The following table gives surface energy and minimum direct gap for 9 films with (11-20) faces. Each value is a calculated one. The method is PBE, and the program is VASP.

\begin{tabular}{lrrrr}
\hline
crystal & crystal structure & film & surface energy (J/m²) & minimum direct gap (eV) \\
\hline
MgZnTe2(11-20) & P3m1 & 8.9 Å & 0.225 & 2.168 \\
Zn2SeS(11-20) & R3m & 7.9 Å & 0.325 & 2.120 \\
AlGaSbAs(11-20) & R3m & 10.6 Å & 0.512 & 0.834 \\
Rb4AuIrC4(11-20) & P-3m1 & 8.3 Å & 0.311 & 0.221 \\
GaAl3N4(11-20) & P3m1 & 7.9 Å & 2.062 & 2.311 \\
AlGaO3(11-20) & R-3 & 4.9 Å & 1.488 & 1.987 \\
KInS2(11-20) & R-3m & 3.9 Å & 0.117 & 2.672 \\
GaCuAsBr(11-20) & R3m & 4.1 Å & 0.251 & 1.805 \\
MgZnSeS(11-20) & P3m1 & 6.0 Å & 0.351 & 2.672 \\
\hline
\end{tabular}

In this set, the minimum direct gap does not follow the surface energy in any clear way. Among these crystals, 3 contain sulfur. Their mean minimum direct gap is 2.488 eV. For the rest it is 1.554 eV.